Crystals of space group P31m that contain phosphorus: calculated lattice parameter c and mean nearest-neighbour distance

For 11 crystals of space group P31m that contain phosphorus we collect here the lattice parameter c and mean nearest-neighbour distance, obtained from calculations with SevenNet-l3i5 in SevenNet 0.13.0.

```
crystal     c (Å)  mean nearest-neighbour distance (Å)
In6Sb3As2P  7.399                               2.6895
In6SbAs3P2  7.129                               2.6449
Al6Sb3As2P  6.938                               2.5060
Ga6Sb3As2P  6.876                               2.4883
Al6As5P     6.577                               2.4381
Mg3Si2GeP6  6.576                               2.3013
Al6AsP5     6.410                               2.3859
Al5GaP6     6.372                               2.3795
Zn3Si2GeP6  6.287                               2.2768
B6Sb3AsP2   5.797                               2.0670
B6Sb3As2P   5.793                               2.0828
```

In this set, no crystal exceeds In6Sb3As2P in lattice parameter c (7.399 Å), and none falls below B6Sb3As2P (5.793 Å). Crystals with a larger mean nearest-neighbour distance mostly show a larger lattice parameter c too, even if a few do not follow this pattern. Compare Al6AsP5 with Mg3Si2GeP6. Although Al6AsP5 has the larger mean nearest-neighbour distance (2.3859 Å versus 2.3013 Å), its lattice parameter c of 6.410 Å is smaller than that of Mg3Si2GeP6, which is 6.576 Å.